**Calculated minimum direct gaps of crystals of three elements**

Calculated values of the minimum direct gaps follow for 10 crystals of three elements. The method is PBE+D3, and the program is CP2K. Before these calculations, the structures were relaxed with PBEsol. The column of mean atomic mass is derived from the formula and is not a result of the calculations.

| crystal | structure | mean atomic mass (u) | minimum direct gap (eV) |
|---|---|---|---|
| Zn3CdO4 | Cm | 46.57 | 0.36 |
| AlIn2N3 | P3m1 | 49.77 | 0.36 |
| NaAuTe4 | P2/c | 121.73 | 0.52 |
| KLiS2 | P3m1 | 27.54 | 1.38 |
| MgZn3Te4 | I-42m | 91.36 | 1.49 |
| Al4Bi2O9 | Pbam | 44.66 | 2.69 |
| Ge2SiN4 | P2_1/m | 32.77 | 3.11 |
| Na2BrCl | P4/mmm | 40.33 | 4.59 |
| LiAlO2 | P4_12_12 | 16.48 | 4.76 |
| Al2SiO5 | C2/c | 20.26 | 5.80 |

A larger minimum direct gap generally goes with a lower mean atomic mass. MgZn3Te4 and Zn3CdO4 run against this tendency. MgZn3Te4 has the larger minimum direct gap, 1.49 eV against 0.36 eV, but its mean atomic mass, 91.36 u, is higher than the 46.57 u of Zn3CdO4.